Crystals of space group Pm-3m: bulk modulus and mean nearest-neighbour distance

This table holds calculated bulk modulus and mean nearest-neighbour distance for 8 crystals of space group Pm-3m. The method was PBEsol, and the program Quantum ESPRESSO.

<table>
<tr><th>crystal</th><th>bulk modulus (GPa)</th><th>mean nearest-neighbour distance (Å)</th></tr>
<tr><td>CsRb3Br4</td><td>13.49</td><td>3.473</td></tr>
<tr><td>BaMg3O4</td><td>110.87</td><td>2.391</td></tr>
<tr><td>Sc4SN3</td><td>175.92</td><td>2.328</td></tr>
<tr><td>Ti3AlB</td><td>137.80</td><td>2.290</td></tr>
<tr><td>Hf3TaC4</td><td>280.38</td><td>2.280</td></tr>
<tr><td>Sc4CN3</td><td>200.00</td><td>2.253</td></tr>
<tr><td>Cr3InN</td><td>243.10</td><td>2.095</td></tr>
<tr><td>InNi3N</td><td>210.53</td><td>2.067</td></tr>
</table>

A larger mean nearest-neighbour distance mostly goes together with a lower bulk modulus in this table. One departure from this concerns Hf3TaC4 and InNi3N. Although the mean nearest-neighbour distance of Hf3TaC4 is larger, at 2.280 Å against 2.067 Å, its bulk modulus is higher, at 280.38 GPa against 210.53 GPa. Although Ti3AlB and Hf3TaC4 are close in mean nearest-neighbour distance, at 2.290 Å and 2.280 Å, their bulk modulus is 137.80 GPa and 280.38 GPa respectively. The largest mean nearest-neighbour distance in the table is that of CsRb3Br4, at 3.473 Å, and the smallest is that of InNi3N, at 2.067 Å.